**Table of outward shift of the neighbours and defect formation energy for point defects in crystals that contain oxygen**

Below are 7 point defects in crystals that contain oxygen with their outward shift of the neighbours and defect formation energy. All values were calculated with PET-OMat-S using UPET.

```
crystal   crystal structure                                                                 defect  mean outward shift of neighbours (Å)  defect formation energy (eV)
Ga2CO                  P3m1                                            C vacancy, cell of 35 atoms                                  0.15                          -0.6
Cu5Ag3O4               P2/m                             Cu vacancy (8-fold site), cell of 23 atoms                                 -0.02                           0.6
ZrO2               I4_1/amd                                            O vacancy, cell of 29 atoms                                  0.04                           1.1
TaNbO5                   Pm                                    Nb-on-Ta antisite, cell of 28 atoms                                  0.01                           1.2
GeO2               P4_2/mnm     O vacancy, −2% biaxial strain in the (001) plane, cell of 23 atoms                                 -0.07                           2.1
LuAsO4             I4_1/amd                                           As vacancy, cell of 47 atoms                                 -0.45                           8.5
BaTiO3                 Pmm2  Ti vacancy, +1.5% biaxial strain in the (100) plane, cell of 29 atoms                                  0.21                          13.7
```

The largest outward shift of the neighbours in the table belongs to the Ti vacancy in BaTiO3 (0.21 Å), the smallest to the As vacancy in LuAsO4 (-0.45 Å). Knowing the outward shift of the neighbours of a crystal in this table says little about its defect formation energy.

All defects here are neutral. Energies are given for atom exchange with the pure elements.